### Table: electron affinity, band gap and ionisation energy for films that contain beryllium

We ran PBE calculations in GPAW 26.7.0 on 10 films that contain beryllium and collected their electron affinity, band gap and ionisation energy in the table below. We did not relax the structures again here. They come from an earlier relaxation with PBEsol.

| crystal | crystal structure | film | electron affinity (eV) | band gap (eV) | ionisation energy (eV) |
|---|---|---|---|---|---|
| Mg4Be2Ge3(111) | – | 11 Å, Be at the surface | 4.528 | 0.2 | 4.75 |
| BeGeAs2(11-20) | P3m1 | 7.6 Å | 4.346 | 0.7 | 5.07 |
| BeSnP2(110) | I-42d | 3.8 Å | 4.253 | 1.1 | 5.30 |
| BeTe(110) | zinc blende | 6.0 Å | 4.290 | 1.1 | 5.40 |
| ZnBeS2(11-20) | R3m | 9.0 Å | 3.478 | 2.7 | 6.17 |
| Mg2BeSi3N6(110) | – | 10 Å, Be at the surface | 3.465 | 2.8 | 6.27 |
| BeCdSeS(11-20) | R3m | 3.9 Å | 3.428 | 2.8 | 6.25 |
| MgBeO2(11-20) | P3m1 | 10.5 Å | 1.770 | 3.5 | 5.23 |
| LiBeBO3(010) | P-1 | 7.9 Å | 1.149 | 4.5 | 5.67 |
| BeO(110) | P4_2/mnm | 14.7 Å | 0.970 | 6.0 | 6.93 |

Where the band gap is larger, the electron affinity is usually smaller. Averaged over the 3 crystals that contain oxygen, the band gap is 4.7 eV, compared with 1.6 eV for the remaining ones.